For 6 crystals that contain lutetium, band gap and effective electron mass were calculated with PW91, using SIESTA 5.4.2. The crystal structures were relaxed beforehand with PBE. The mean atomic mass is not a calculated result. It follows from the formula.

```
crystal    structure  band gap (eV)  electron mass (mₑ)  mean atomic mass (u)
Lu4Ti3O12        R-3           2.70               1.432                 54.50
LaLu2AlO6       Amm2           3.45               0.541                 61.18
KLuTeSe         Pmm2           1.84               0.410                105.16
RbLuTeSe        Pmm2           1.68               0.390                116.75
SrLu2SnO6        R32           0.98               0.342                 65.23
LuGaO3        I4/mcm           3.56               0.335                 58.54
```

LuGaO3 has the largest band gap in the table, 3.56 eV, and SrLu2SnO6 the smallest, 0.98 eV. A smaller band gap is mostly found in crystals whose mean atomic mass is higher. The trend fails for LaLu2AlO6 against Lu4Ti3O12. Mean atomic mass: 61.18 u and 54.50 u. Band gap: 3.45 eV and 2.70 eV. So LaLu2AlO6 has the higher mean atomic mass, yet its band gap is larger.